The density of states near the Fermi level, surface energy and work function shown here for 14 films that contain niobium come from PBEsol calculations run in VASP.

| crystal | crystal structure | film | DOS within 0.2 eV of the Fermi level (states/eV per atom) | surface energy (J/m²) | work function (eV) |
|---|---|---|---|---|---|
| NbW4(010) | Fmmm | 9.0 Å | 0.701 | 3.359 | 4.802 |
| ZrNbN2(11-20) | P-6m2 | 9.1 Å | 0.556 | 2.677 | 3.842 |
| NbPd3(100) | I4/mmm | 7.8 Å | 0.923 | 2.405 | 4.770 |
| NbMo2(010) | Fmmm | 11.3 Å | 0.731 | 2.873 | 4.589 |
| TaNb(100) | P2_1/m | 5.6 Å | 1.272 | 2.807 | 3.947 |
| NbGeSb(100) | P4/nmm | 9.2 Å | 0.667 | 1.661 | 4.420 |
| NbVO4(010) | P2_1/c | 7.1 Å | 0.557 | 1.064 | 5.243 |
| Ta2NbC3(10-10) | P-3m1 | 10.9 Å | 0.410 | 3.663 | 4.255 |
| TaNbC2(10-10) | R-3m | 3.6 Å | 0.485 | 3.095 | 3.760 |
| Nb3V(100) | Pmma | 6.4 Å | 1.697 | 2.736 | 3.845 |
| NbW(100) | Cmmm | 11.2 Å | 1.176 | 3.664 | 3.991 |
| Ti4NbRu5(101) | P4/m | 11.2 Å | 0.679 | 3.048 | 3.827 |
| Ta2Nb3CN4(110) | I4/mmm | 6.6 Å | 0.591 | 1.670 | 3.274 |
| TaNb3S8(100) | Cmmm | 8.5 Å | 0.707 | 0.462 | 5.221 |

The density of states near the Fermi level doesn't follow the work function in any obvious pattern across this table. Among these, Nb3V(100) has the highest density of states near the Fermi level (1.697 states/eV per atom) and Ta2NbC3(10-10) has the lowest density of states near the Fermi level (0.410 states/eV per atom).

The mean density of states near the Fermi level is 0.495 states/eV per atom across the 3 crystals that contain carbon, compared with 0.879 states/eV per atom across the others. Although the work function of Nb3V(100) (3.845 eV) is close to that of Ti4NbRu5(101) (3.827 eV), the density of states near the Fermi level is quite different: 1.697 states/eV per atom for Nb3V(100) and 0.679 states/eV per atom for Ti4NbRu5(101).